### Table of band gap, electron affinity and ionisation energy for films that contain tellurium

This table lists the band gap, electron affinity and ionisation energy of 10 films that contain tellurium, which I calculated with r2SCAN in VASP 6.6.1. Before these calculations, the crystal structures were relaxed with PBE.

| crystal | crystal structure | film | band gap (eV) | electron affinity (eV) | ionisation energy (eV) |
|---|---|---|---|---|---|
| MgTe(11-20) | wurtzite | 6.9 Å | 3.2 | 2.8 | 6.05 |
| Rb2TeCl6(111) | Fm-3m | 18.3 Å | 2.9 | 3.5 | 6.39 |
| Cd3Hg2Te4Se(100) | I-4m2 | 7.0 Å | 1.3 | 4.1 | 5.34 |
| PbTe(001) | rock salt | 13.1 Å | 1.4 | 3.4 | 4.81 |
| TlSbTe2(11-20) | R-3m | 11.2 Å | 0.2 | 4.3 | 4.45 |
| Mg5Te2S3(100) | I-4m2 | 8.6 Å | 2.7 | 3.0 | 5.68 |
| ZnTe(110) | zinc blende | 19.7 Å | 1.9 | 3.5 | 5.43 |
| MgCd2Te3(11-20) | P3m1 | 9.3 Å | 2.1 | 3.6 | 5.76 |
| PtTeS(11-20) | P3m1 | 3.8 Å | 0.8 | 4.1 | 4.89 |
| Pd2TeSe3(100) | P2_1 | 12.1 Å | 0.6 | 4.4 | 4.98 |

Most crystals with a larger band gap also come out with a higher ionisation energy. Against this tendency, the ionisation energy of PbTe(001) (4.81 eV) is lower than that of Pd2TeSe3(100) (4.98 eV), although PbTe(001) has a larger band gap (1.4 eV against 0.6 eV). The band gap ranges from 0.2 eV for TlSbTe2(11-20) up to 3.2 eV for MgTe(11-20).